# Table of change in volume per atom and distance to the site's neighbours for point defects in crystals that contain zirconium

The following table gives change in volume per atom and distance to the site's neighbours for 11 point defects in crystals that contain zirconium, as calculated by UPET 0.3.1 at the PET-OMAD-S level.

| crystal | crystal structure | defect | change in volume (%) | mean distance to neighbours (Å) |
|---|---|---|---|---|
| Zr5Ge3 | P6_3/mcm | Hf-doped, cell of 32 atoms | -0.179 | 3.22 |
| Zr5Al2C3 | R-3m | 25% Sn | 0.783 | 3.20 |
| Zr | hcp | Na-doped, cell of 36 atoms | 0.121 | 3.20 |
| Zr3Tl | Pm-3n | Ga-doped, cell of 32 atoms | -0.922 | 3.06 |
| ZrHfV4 | F-43m | W-doped, cell of 24 atoms | -1.506 | 2.96 |
| ZrNi2 | cubic Laves | Na-doped, cell of 24 atoms | -0.548 | 2.88 |
| ZrPdAs | P-62m | Bi-doped, cell of 27 atoms | 2.587 | 2.86 |
| ZrPtSi2 | Pmn2_1 | Cu-doped, cell of 32 atoms | -0.595 | 2.56 |
| ScZr2InN4 | R3m | Cd-doped, cell of 32 atoms | 0.350 | 2.38 |
| ZrHf2TiN4 | P2/m | Nb-doped, cell of 32 atoms | 0.606 | 2.26 |
| Zr5C2N3 | R-3m | 20% Hf | -0.641 | 2.24 |

Change in volume per atom ranges from -1.506 % for W-doped ZrHfV4 to 2.587 % for Bi-doped ZrPdAs. Change in volume per atom and distance to the site's neighbours show no clear relation in this table.